### Results for crystals of two elements: Fermi velocity and density of states near the Fermi level

We calculated Fermi velocity and density of states near the Fermi level for 16 crystals of two elements with revPBE in Quantum ESPRESSO, and the results are collected in the table below. All structures used here come from an earlier relaxation with PBE. The mean atomic mass column is worked out from the formula and is not an output of the calculations.

<table>
<tr><th>crystal</th><th>structure</th><th>mean atomic mass (u)</th><th>mean Fermi velocity (×10⁵ m/s)</th><th>DOS within 0.2 eV of the Fermi level (states/eV per atom)</th></tr>
<tr><td>NaS</td><td>zinc blende</td><td>27.5</td><td>1.1</td><td>3.06</td></tr>
<tr><td>NaS</td><td>P6_3/mmc</td><td>27.5</td><td>1.2</td><td>2.05</td></tr>
<tr><td>Mn3Ge</td><td>Cu3Au type</td><td>59.4</td><td>1.8</td><td>1.21</td></tr>
<tr><td>MnNi3</td><td>Cu3Au type</td><td>57.8</td><td>2.8</td><td>0.95</td></tr>
<tr><td>IrRu</td><td>R-3m</td><td>146.6</td><td>6.8</td><td>0.93</td></tr>
<tr><td>IrRu</td><td>Pmmn</td><td>146.6</td><td>5.1</td><td>0.92</td></tr>
<tr><td>TiAu3</td><td>I4/mmm</td><td>159.7</td><td>3.4</td><td>0.81</td></tr>
<tr><td>Fe3Ge</td><td>Cu3Au type</td><td>60.0</td><td>2.9</td><td>0.76</td></tr>
<tr><td>NbN</td><td>zinc blende</td><td>53.5</td><td>3.7</td><td>0.69</td></tr>
<tr><td>TiS</td><td>NiAs type</td><td>40.0</td><td>2.7</td><td>0.62</td></tr>
<tr><td>NbN</td><td>rock salt</td><td>53.5</td><td>8.6</td><td>0.46</td></tr>
<tr><td>In2Pt</td><td>antifluorite</td><td>141.6</td><td>11.0</td><td>0.40</td></tr>
<tr><td>Ag3Ge</td><td>Cu3Au type</td><td>99.1</td><td>10.0</td><td>0.34</td></tr>
<tr><td>HfN</td><td>rock salt</td><td>96.2</td><td>10.6</td><td>0.31</td></tr>
<tr><td>NbN</td><td>wurtzite</td><td>53.5</td><td>3.2</td><td>0.30</td></tr>
<tr><td>YC2</td><td>I4/mmm</td><td>37.6</td><td>9.2</td><td>0.26</td></tr>
</table>

Sorting by Fermi velocity mostly sorts by density of states near the Fermi level in reverse: crystals with a higher Fermi velocity generally show a lower density of states near the Fermi level. IrRu (R-3m) goes against this: its Fermi velocity is higher than that of TiS (6.8 ×10⁵ m/s against 2.7 ×10⁵ m/s), yet its density of states near the Fermi level is higher (0.93 states/eV per atom against 0.62 states/eV per atom). The Fermi velocity is highest for In2Pt, at 11.0 ×10⁵ m/s, and lowest for NaS (zinc blende), at 1.1 ×10⁵ m/s.